### Calculated band gaps for crystals that contain zinc

We consider 14 crystals that contain zinc. Their band gaps were computed in the unnamed plane-wave code at the PBEsol0 level and are listed below. Before these calculations, all structures were relaxed with PBE. One column differs in kind. The mean atomic mass follows from the formula and is not a calculated result.

| crystal | mean atomic mass (u) | band gap (eV) |
|---|---|---|
| ZnS (P6_3mc) | 48.72 | 3.8 |
| Mg3ZnSe3S (R3m) | 50.91 | 3.7 |
| ZnPb3Se3S (R3m) | 119.49 | 2.1 |
| ZnBe3Se3S (R3m) | 45.17 | 4.1 |
| MgZn2WO6 (I4/m) | 43.49 | 3.7 |
| ZnCd3Se3S (R3m) | 83.95 | 2.2 |
| NbVZnCdO7 (P1) | 39.42 | 5.1 |
| ZnF2 (rutile) | 34.46 | 6.6 |
| Mg2ZnO3 (Immm) | 27.00 | 5.1 |
| ZnPb2Se2S (I-4m2) | 111.63 | 1.9 |
| Mg2ZnSe2S (I-4m2) | 50.67 | 3.6 |
| Zn3CdS4 (P3m1) | 54.60 | 3.2 |
| Ba2ZnMoO6 (Fm-3m) | 53.20 | 4.3 |
| ZnCd2Se2S (I-4m2) | 80.03 | 2.3 |

Among these crystals, the band gap of ZnF2 is largest, namely 6.6 eV. That of ZnPb2Se2S is smallest, namely 1.9 eV. Crystals with a larger band gap tend to have a lower mean atomic mass. The rule is not strict.

Not every pair follows this. Ba2ZnMoO6 has a band gap of 4.3 eV, and MgZn2WO6 one of 3.7 eV. The mean atomic mass of Ba2ZnMoO6 is higher, however, at 53.20 u compared with 43.49 u. We may divide the table into two groups. The 9 crystals that contain sulfur have a mean band gap of 3.0 eV. The others have one of 5.0 eV.